Computed maximum shift of a host atom, defect formation energy and outward shift of the neighbours for gallium vacancies

Below are r2SCAN values of maximum shift of a host atom, defect formation energy and outward shift of the neighbours for 10 gallium vacancies, all calculated with VASP.

```
crystal     crystal structure                                       defect  max. shift of a host atom (Å)  defect formation energy (eV)  mean outward shift of neighbours (Å)
Ga2InAs3                 P3m1   Ga vacancy (site 1 of 4), cell of 35 atoms                          0.114                         3.632                                 -0.09
ScGaN2                   R-3m                 Ga vacancy, cell of 27 atoms                          0.148                         6.022                                  0.14
GaAlAs2                    Cm   Ga vacancy (site 1 of 2), cell of 31 atoms                          0.192                         4.103                                 -0.10
AlGa5As6                 P3m1   Ga vacancy (site 2 of 5), cell of 35 atoms                          0.194                         3.794                                 -0.16
AlGaAg2S4                 I-4                 Ga vacancy, cell of 31 atoms                          0.267                         5.008                                 -0.01
Al3Ga2InN6                 Cm   Ga vacancy (site 1 of 2), cell of 23 atoms                          0.282                         7.107                                  0.23
Ga3Sb2As                I-4m2  Ga vacancy (next to 4 Sb), cell of 29 atoms                          0.362                         2.378                                 -0.35
AlGaSbAs                 P3m1                 Ga vacancy, cell of 35 atoms                          0.435                         3.074                                 -0.11
AlGaPN                   P3m1                 Ga vacancy, cell of 35 atoms                          0.461                         3.431                                  0.28
Ga2SbAs                 P-4m2                 Ga vacancy, cell of 31 atoms                          0.468                         2.621                                 -0.27
```

Of all entries, the Ga vacancy in Al3Ga2InN6 has the highest defect formation energy, at 7.107 eV, and the Ga vacancy in Ga3Sb2As the lowest defect formation energy, at 2.378 eV. Crystals with a larger outward shift of the neighbours tend to have a higher defect formation energy as well. The Ga vacancy in AlGaPN runs against this trend: its outward shift of the neighbours is larger than that of the Ga vacancy in GaAlAs2 (0.28 Å against -0.10 Å), yet its defect formation energy is lower (3.431 eV against 4.103 eV).

The defects are neutral, and their energies refer to atoms exchanged with the pure elements.